### Data set on crystals that contain nitrogen: formation energy and density of states near the Fermi level

This section reports the formation energy and density of states near the Fermi level of 11 crystals that contain nitrogen. The values were calculated with Quantum ESPRESSO 7.5, using PBEsol.

\begin{tabular}{lrr}
\hline
crystal & formation energy (eV/atom) & DOS within 0.2 eV of the Fermi level (states/eV per atom) \\
\hline
Nb2MoN3 (I4/mmm) & -0.8990 & 0.6 \\
Hf3N2 (R3m) & -1.5404 & 0.6 \\
Ca3AlN3 (P4/mmm) & -0.8913 & 0.3 \\
In5Sb3N2 (R3m) & 0.2782 & 0.2 \\
Au3IrN (Pm-3m) & 1.0600 & 0.7 \\
HfNb2MoN4 (Pmm2) & -1.2953 & 0.2 \\
Cu3Sn2IN (R3m) & 0.2544 & 0.4 \\
Sr2VGaN4 (P4mm) & -0.8953 & 0.1 \\
CsVCuN2 (P-4m2) & -0.3352 & 0.5 \\
ScZr2InN4 (Cmmm) & -1.3877 & 0.2 \\
HfV2N3 (I4/mmm) & -1.4002 & 0.6 \\
\hline
\end{tabular}

When the formation energy is compared with the density of states near the Fermi level across the table, no systematic trend emerges.